Volume per atom and density of crystals of space group Imma

Calculations with EAM in LAMMPS give the volume per atom and density for the 14 crystals of space group Imma in the table below. The mean atomic mass is not a result of the calculations. It follows directly from the formula of each crystal.

```
crystal  volume per atom (Å³)  density (g/cm³)  mean atomic mass (u)
FeNi                   10.414            9.132                    57
TiMo                   16.491            7.241                    72
AuPd                   15.836           15.906                   152
PdPt                   14.736           16.988                   151
ZrAlCu                 16.425            6.125                    61
ZrAlAg                 18.610            6.724                    75
TiW                    16.737           11.494                   116
WMo                    15.876           14.632                   140
AlCuAg                 16.144            6.802                    66
TiAlCu                 15.207            5.037                    46
FeCo                   11.358            8.390                    57
TaCoCu                 13.163           12.759                   101
ZrTaW                  19.557           12.906                   152
TaW                    16.835           17.991                   182
```

The density is highest for TaW, at 17.991 g/cm³, and lowest for TiAlCu, at 5.037 g/cm³. There is a tendency for the mean atomic mass and the density to rise together: crystals with a higher mean atomic mass usually have a higher density. ZrAlAg and FeNi go against this. Although ZrAlAg has the higher mean atomic mass of the two (75 u and 57 u), its density of 6.724 g/cm³ is lower than the 9.132 g/cm³ of FeNi. The volume per atom explains the result. For ZrAlAg it is 18.610 Å³, for FeNi only 10.414 Å³, and this difference outweighs the heavier atoms of ZrAlAg, so ZrAlAg is less dense.